For 7 crystals that contain zinc I calculated the volumes per atom with PBEsol, using the unnamed plane-wave code, and collected the results below. The mean atomic mass column isn't a calculated result. It follows directly from the formula.

```
crystal             mean atomic mass (u)  volume per atom (Å³)
Ti2ZnCdO6 (R3)                      37.0                 10.92
Zn3GaN (Pm-3m)                      56.0                 14.02
Mg3ZnIn6Cd6 (P1)                    93.9                 21.95
ZnPbSe2 (R-3m)                     107.6                 22.96
Zn2GaAgTe4 (I-42m)                 102.3                 28.84
Mg2ZnCdTe4 (Pm)                     92.1                 32.14
ZnHg3Te4 (P-43m)                   147.2                 32.73
```

ZnHg3Te4 has the largest volume per atom in the table at 32.73 Å³, and Ti2ZnCdO6 the smallest at 10.92 Å³. Mean atomic mass and volume per atom tend to move together here. The crystals with a higher mean atomic mass mostly show a larger volume per atom. ZnPbSe2 and Mg2ZnCdTe4 go against this. ZnPbSe2 has the higher mean atomic mass of the two (107.6 u against 92.1 u), yet its volume per atom is smaller: 22.96 Å³ against 32.14 Å³. A similar mean atomic mass doesn't mean a similar volume per atom. Mg3ZnIn6Cd6 has 93.9 u and Mg2ZnCdTe4 has 92.1 u, but their volume per atom comes out at 21.95 Å³ and 32.14 Å³.